Crystals that contain copper compared by mean nearest-neighbour distance and effective electron mass

Listed here are 6 crystals that contain copper together with their mean nearest-neighbour distance and effective electron mass, each obtained from an LDA+U calculation in GPAW.

| crystal | mean nearest-neighbour distance (Å) | electron mass (mₑ) |
|---|---|---|
| CuScO2 (P6_3/mmc) | 1.8725 | 1.116 |
| ScGaCu2O4 (P-6m2) | 1.8680 | 0.550 |
| AlGaCu2O4 (P-3m1) | 1.8579 | 0.503 |
| ScGaCu2O4 (P-3m1) | 1.8668 | 0.451 |
| GaCuO2 (P6_3/mmc) | 1.8654 | 0.421 |
| GaInCu2O4 (P-3m1) | 1.8825 | 0.414 |

Across these crystals, knowing the mean nearest-neighbour distance says little about the effective electron mass. The largest mean nearest-neighbour distance in the set belongs to GaInCu2O4 (1.8825 Å), and the smallest belongs to AlGaCu2O4 (1.8579 Å).